Gathered in the table are 7 point defects in crystals that contain aluminium, together with their defect formation energy and density of states near the Fermi level as calculated with SIESTA using PBE.

| crystal | crystal structure | defect | defect formation energy (eV) | DOS within 0.4 eV of the Fermi level (states/eV per atom) |
|---|---|---|---|---|
| Al2CuRu | P4/mmm | Ru-on-Cu antisite, cell of 32 atoms | -1.10 | 0.29 |
| TiTaAl3Ag | Amm2 | Ta vacancy, cell of 35 atoms | 0.87 | 0.52 |
| AlAgTe2 | R-3m | Ag-on-Al antisite, cell of 52 atoms | 1.00 | 0.36 |
| SrAl2Si2 | P-3m1 | Al-on-Si antisite, cell of 30 atoms | 1.18 | 0.21 |
| Al10CuPt4 | I4/mmm | Al vacancy (site 1 of 3), cell of 29 atoms | 2.35 | 0.39 |
| TiTaAl6 | P4/mmm | Ti vacancy, cell of 31 atoms | 2.61 | 0.32 |
| Al6CoNi3Ru2 | Cmmm | C interstitial, cell of 37 atoms | 2.64 | 0.43 |

The density of states near the Fermi level spans the range from 0.21 states/eV per atom for the Al-on-Si antisite in SrAl2Si2 to 0.52 states/eV per atom for the Ta vacancy in TiTaAl3Ag. Within this table, the defect formation energy and the density of states near the Fermi level show no clear relation to each other.

The defect energies are for neutral defects, with atoms exchanged with the pure elements.